The following table gives calculated values for 7 crystals that contain titanium: the maximum zone-centre phonon frequency without LO shift and density of states near the Fermi level, obtained with r2SCAN in the unnamed plane-wave code.

```
crystal,structure,"max. phonon at Γ, no LO shift (cm⁻¹)",DOS within 0.2 eV of the Fermi level (states/eV per atom)
TiVC2,P-6m2,740.8,0.351
HfTi2N3,I4/mmm,616.5,0.358
TiSi2,Fddd,440.1,0.342
TiNi2B,Heusler,317.6,0.680
TiSi2,fluorite,313.9,0.699
TiNi4Ge3,Im-3m,267.1,0.708
TiCu,R-3m,249.7,1.186
```

The maximum zone-centre phonon frequency without LO shift mostly runs against the density of states near the Fermi level: crystals with a higher density of states near the Fermi level generally show a lower maximum zone-centre phonon frequency without LO shift. Not every pair follows the tendency. TiVC2 has the higher density of states near the Fermi level (0.351 states/eV per atom, compared with 0.342 states/eV per atom for TiSi2 (Fddd)), yet its maximum zone-centre phonon frequency without LO shift is higher (740.8 cm⁻¹, compared with 440.1 cm⁻¹).